## Volume per atom and density of crystals that contain nitrogen

The table lists the volume per atom and density of 9 crystals that contain nitrogen, calculated with PET-OMAD-S in UPET. The mean atomic mass in the table is not a result of the calculations but follows directly from the chemical formula.

| crystal | structure | volume per atom (Å³) | density (g/cm³) | mean atomic mass (u) |
|---|---|---|---|---|
| Ti4CN3 | Pm-3m | 9.41 | 5.41 | 30.7 |
| In2PN | P3m1 | 20.18 | 5.65 | 68.7 |
| Ga3Sb2N | P3m1 | 22.37 | 5.77 | 77.8 |
| Ga2PN | P4/mmm | 13.25 | 5.78 | 46.1 |
| AlGa4SbN6 | P3m1 | 12.14 | 5.83 | 42.6 |
| GaInSbN | Pm | 21.75 | 6.11 | 80.1 |
| Zr3Nb2N5 | R-3m | 11.24 | 7.82 | 53.0 |
| Hf3NbN4 | Pm-3m | 11.15 | 12.74 | 85.6 |
| Ta2CN | Pmma | 10.76 | 14.96 | 97.0 |

On the whole, the mean atomic mass and the density rise together: where the mean atomic mass is higher, the density is mostly higher too. The trend does not hold everywhere. Compared with AlGa4SbN6, In2PN has a higher mean atomic mass (68.7 u against 42.6 u), but its density is lower (5.65 g/cm³ against 5.83 g/cm³). The lower density of In2PN comes from the room its atoms occupy. Its volume per atom is 20.18 Å³, compared with 12.14 Å³ for AlGa4SbN6, and this more than offsets the heavier atoms, because density is mean atomic mass over volume per atom. Among these crystals, the density is highest for Ta2CN and lowest for Ti4CN3, at 14.96 g/cm³ and 5.41 g/cm³ respectively. A mean density of 5.87 g/cm³ is found for the 4 crystals that contain gallium, against 9.32 g/cm³ for all other entries.